Computed formation energy, elastic constant C11 and maximum zone-centre phonon frequency without LO shift for crystals that contain zirconium

Here are the formation energy, elastic constant C11 and maximum zone-centre phonon frequency without LO shift I calculated for 10 crystals that contain zirconium, using SevenNet-0 as implemented in SevenNet. The mean atomic mass is listed only for reference, since it follows from the formula rather than from the calculations.

| crystal | structure | mean atomic mass (u) | formation energy (eV/atom) | C11 (GPa) | max. phonon at Γ, no LO shift (cm⁻¹) |
|---|---|---|---|---|---|
| SrZrAl2O6 | P4/mmm | 33 | -2.935 | 337 | 846 |
| ZrCrCN | R3m | 42 | -0.684 | 261 | 573 |
| ZrVN2 | P-6m2 | 43 | -1.216 | 385 | 579 |
| ZrHfTiGeO8 | I-4 | 43 | -2.935 | 345 | 727 |
| Zr2Cr2SiC3 | P3m1 | 44 | -0.382 | 303 | 655 |
| K2ZrZnSe4 | F-43m | 69 | -0.780 | 69 | 326 |
| Zr3HfAlInN2 | P3m1 | 78 | -1.101 | 189 | 420 |
| Zr2TeC | P6_3/mmc | 81 | -0.931 | 190 | 371 |
| Zr10Al3Sn3 | P-62m | 84 | -0.484 | 148 | 267 |
| ZrW3C2 | P6_3/mmc | 111 | 0.023 | 235 | 534 |

The maximum zone-centre phonon frequency without LO shift follows the elastic constant C11 fairly well, in the sense that crystals whose elastic constant C11 is higher mostly have a higher maximum zone-centre phonon frequency without LO shift too. Not every pair fits, though. ZrVN2 has an elastic constant C11 of 385 GPa and SrZrAl2O6 one of 337 GPa, so ZrVN2 is the one with the higher elastic constant C11, and still its maximum zone-centre phonon frequency without LO shift of 579 cm⁻¹ is lower than the 846 cm⁻¹ of SrZrAl2O6. The highest maximum zone-centre phonon frequency without LO shift belongs to SrZrAl2O6 and the lowest maximum zone-centre phonon frequency without LO shift belongs to Zr10Al3Sn3, with values of 846 cm⁻¹ and 267 cm⁻¹.